Calculated values of the lattice parameter b and mean nearest-neighbour distance for 9 crystals of space group Pmmm that contain oxygen are summarized below. The calculations used PBE+D3(BJ) as implemented in the unnamed code. The mean atomic mass is given for reference and follows from the formula, not from the calculations. It should be kept in mind that these calculations do not establish whether every crystal listed can be made. Some exist only on paper.

| crystal | b (Å) | mean nearest-neighbour distance (Å) | mean atomic mass (u) |
|---|---|---|---|
| Ag2SiPbO4 | 4.551 | 2.135 | 64 |
| Te3O4 | 6.425 | 2.086 | 64 |
| BaSrZrHfO6 | 5.892 | 2.251 | 59 |
| Cu2SiPbO4 | 4.594 | 2.075 | 53 |
| K2SiPbO4 | 4.360 | 2.115 | 47 |
| Na2SiPbO4 | 4.358 | 2.070 | 43 |
| Se3O4 | 6.063 | 1.912 | 43 |
| Li2SiPbO4 | 4.214 | 1.950 | 39 |
| S3O4 | 5.819 | 1.646 | 23 |

The mean nearest-neighbour distance ranges from 1.646 Å for S3O4 to 2.251 Å for BaSrZrHfO6. The mean nearest-neighbour distance and the mean atomic mass broadly rise together: a larger mean nearest-neighbour distance usually goes with a higher mean atomic mass. Compared with Te3O4, BaSrZrHfO6 has a larger mean nearest-neighbour distance (2.251 Å versus 2.086 Å) but a mean atomic mass that is lower (59 u versus 64 u), contrary to the general tendency. The mean nearest-neighbour distance rises steadily through the series S3O4 1.646 Å, Se3O4 1.912 Å, Te3O4 2.086 Å, in which one element moves down its group.